Bulk modulus and formation energy of crystals that contain scandium

Below are 14 crystals that contain scandium. For each, the table gives bulk modulus and formation energy as calculated with PBEsol in the unnamed plane-wave code.

| crystal | bulk modulus (GPa) | formation energy (eV/atom) |
|---|---|---|
| ScTaRu2 (Heusler) | 223.45 | -0.597 |
| Sc5AlN6 (C2/m) | 216.71 | -1.894 |
| Sc4GaN5 (I4/m) | 211.53 | -1.643 |
| YSc4N5 (I4/m) | 199.99 | -1.981 |
| ScGa5N6 (R3) | 177.08 | -0.747 |
| ScInN2 (Pmn2_1) | 141.44 | -0.842 |
| ScIn3N4 (P3m1) | 138.75 | -0.429 |
| Sc3AgN (Pm-3m) | 114.62 | -0.972 |
| ScCu (CsCl type) | 98.79 | -0.274 |
| Sc5NiAg4 (P4/mmm) | 95.65 | -0.331 |
| ScInCu (P6_3/mmc) | 90.07 | -0.362 |
| Sc4O (Pm-3m) | 84.27 | -1.164 |
| Sc2CuAgS4 (I-42m) | 72.27 | -1.152 |
| ScBr2Cl (Pm) | 9.41 | -1.931 |

There is no clear link between formation energy and bulk modulus here.